Maximum shift of a host atom and density of states near the Fermi level of copper vacancies in crystals that contain copper

The table below lists the maximum shift of a host atom and density of states near the Fermi level of 14 copper vacancies in crystals that contain copper, calculated with r2SCAN in VASP.

| crystal | crystal structure | defect | max. shift of a host atom (Å) | DOS within 0.4 eV of the Fermi level (states/eV per atom) |
|---|---|---|---|---|
| Al2Cu | antifluorite | Cu vacancy, cell of 23 atoms | 0.01 | 0.279 |
| Cu | hcp | Cu vacancy, cell of 35 atoms | 0.03 | 0.291 |
| YCu5 | P6/mmm | Cu vacancy (8-fold site), cell of 35 atoms | 0.03 | 0.486 |
| Al4CuRu | P4/mmm | Cu vacancy, cell of 23 atoms | 0.03 | 0.455 |
| MgCu4Sn | F-43m | Cu vacancy, cell of 23 atoms | 0.04 | 0.276 |
| NiCu2 | Immm | Cu vacancy, cell of 26 atoms | 0.06 | 0.850 |
| NaCu4S4 | P-3m1 | Cu vacancy (4-fold site), cell of 35 atoms | 0.07 | 0.305 |
| AlGaCu | half-Heusler | Cu vacancy, cell of 23 atoms | 0.09 | 0.291 |
| Al6CuPt | P4/mmm | Cu vacancy, cell of 31 atoms | 0.11 | 0.349 |
| MgAl2Cu | Cmcm | Cu vacancy, cell of 31 atoms | 0.11 | 0.264 |
| Al6Cu3Pt | P3m1 | Cu vacancy (site 2 of 3), cell of 29 atoms | 0.11 | 0.233 |
| Ti2AlCu | Pmmm | Cu vacancy, cell of 31 atoms | 0.17 | 0.874 |
| AlNiCu | I4mm | Cu vacancy, cell of 26 atoms | 0.50 | 0.463 |
| Al6Cu2Ru | P-3m1 | Cu vacancy, cell of 35 atoms | 0.69 | 0.344 |

The highest density of states near the Fermi level in the table belongs to the Cu vacancy in Ti2AlCu (0.874 states/eV per atom), the lowest to the Cu vacancy in Al6Cu3Pt (0.233 states/eV per atom). Knowing the density of states near the Fermi level of a crystal here tells you little about its maximum shift of a host atom.